The table below lists the substitution energy, distance to the site's neighbours and change in volume per atom of 6 point defects in crystals that contain tellurium, all calculated with optPBE-vdW in VASP 6.6.1.

```json
[
  {"crystal": "Sn2Sb2Te4S", "crystal structure": "P-3m1", "defect": "Se-doped, cell of 36 atoms", "substitution energy (eV)": -0.28, "mean distance to neighbours (Å)": 3.11, "change in volume (%)": -0.69},
  {"crystal": "In3Te4", "crystal structure": "R-3m", "defect": "Ga-doped, cell of 28 atoms", "substitution energy (eV)": 0.23, "mean distance to neighbours (Å)": 3.03, "change in volume (%)": -1.07},
  {"crystal": "Hf5Te4", "crystal structure": "I4/m", "defect": "I-doped, cell of 27 atoms", "substitution energy (eV)": 0.75, "mean distance to neighbours (Å)": 3.02, "change in volume (%)": -0.05},
  {"crystal": "CuAgHgGeTe4", "crystal structure": "I-4", "defect": "Sb-doped, cell of 32 atoms", "substitution energy (eV)": 0.53, "mean distance to neighbours (Å)": 2.90, "change in volume (%)": 1.79},
  {"crystal": "WMo2Te4Se2", "crystal structure": "P-6m2", "defect": "Sb-doped, cell of 36 atoms", "substitution energy (eV)": 2.69, "mean distance to neighbours (Å)": 2.77, "change in volume (%)": 3.06},
  {"crystal": "Ga3CuAs2Te2", "crystal structure": "P-4m2", "defect": "Bi-doped, cell of 32 atoms", "substitution energy (eV)": 0.89, "mean distance to neighbours (Å)": 2.72, "change in volume (%)": 2.15}
]
```

Where the distance to the site's neighbours is larger, the change in volume per atom is mostly smaller. Not every pair fits. With a distance to the site's neighbours of 3.11 Å, Se-doped Sn2Sb2Te4S is ahead of Ga-doped In3Te4 at 3.03 Å, but its change in volume per atom of −0.69 % is larger than the −1.07 % of Ga-doped In3Te4. Looking at distance to the site's neighbours alone, Se-doped Sn2Sb2Te4S leads with 3.11 Å, and Bi-doped Ga3CuAs2Te2 trails with 2.72 Å. All defects here are neutral, and their energies refer to atoms exchanged with the pure elements.